**Films that contain lanthanum: mean nearest-neighbour distance and density of states near the Fermi level**

We calculated the mean nearest-neighbour distance and density of states near the Fermi level of 14 films that contain lanthanum with PBE. The calculations used VASP. The table gives the results.

```
crystal          crystal structure                     film  mean nearest-neighbour distance (Å)  DOS within 0.2 eV of the Fermi level (states/eV per atom)
LaB6(110)                    Pm-3m                   14.7 Å                               1.8650                                                      0.210
LaNi2P2(100)                I4/mmm                    4.0 Å                               2.3494                                                      0.567
LaCo2SiGe(100)                I4mm                    8.0 Å                               2.3935                                                      0.724
LaMn2Ge2(101)               I4/mmm                    3.8 Å                               2.5612                                                      0.875
LaAlGe(110)                 I4_1md                    6.2 Å                               2.6958                                                      0.430
LaSi(010)                     Pnma                    6.0 Å                               2.7746                                                      1.093
LaSc2Se3(001)                    –   9 Å, Sc at the surface                               2.8242                                                      0.669
La2CdSi(010)                  Amm2                    4.5 Å                               2.8755                                                      1.271
LaAl2Pb2(10-11)              P-3m1                    7.3 Å                               2.9289                                                      0.538
La9Al2In(111)                    –   9 Å, Al at the surface                               3.3830                                                      1.365
La3Sn(111)              Cu3Au type                    8.7 Å                               3.4167                                                      1.401
La9InSn2(111)                    –   9 Å, Sn at the surface                               3.4316                                                      1.330
LaLu(0001)                       –  11 Å, La at the surface                               3.4569                                                      1.856
LaY(10-10)               NiAs type                   12.7 Å                               3.5393                                                      1.797
```

For density of states near the Fermi level, LaLu(0001) stands at the top with 1.856 states/eV per atom. LaB6(110) stands at the bottom with 0.210 states/eV per atom. Mean nearest-neighbour distance and density of states near the Fermi level mostly rise together. A larger mean nearest-neighbour distance usually comes with a higher density of states near the Fermi level. An exception is LaAl2Pb2(10-11). Its mean nearest-neighbour distance of 2.9289 Å is larger than the 2.5612 Å of LaMn2Ge2(101). Its density of states near the Fermi level of 0.538 states/eV per atom is lower than the 0.875 states/eV per atom of LaMn2Ge2(101). LaAlGe(110) and LaNi2P2(100) form another counterexample. The mean nearest-neighbour distance of LaAlGe(110) is larger (2.6958 Å against 2.3494 Å), while its density of states near the Fermi level is lower (0.430 states/eV per atom against 0.567 states/eV per atom). La2CdSi(010) and LaAl2Pb2(10-11) have nearly the same mean nearest-neighbour distance, 2.8755 Å and 2.9289 Å. Their densities of states near the Fermi level differ clearly: 1.271 states/eV per atom and 0.538 states/eV per atom.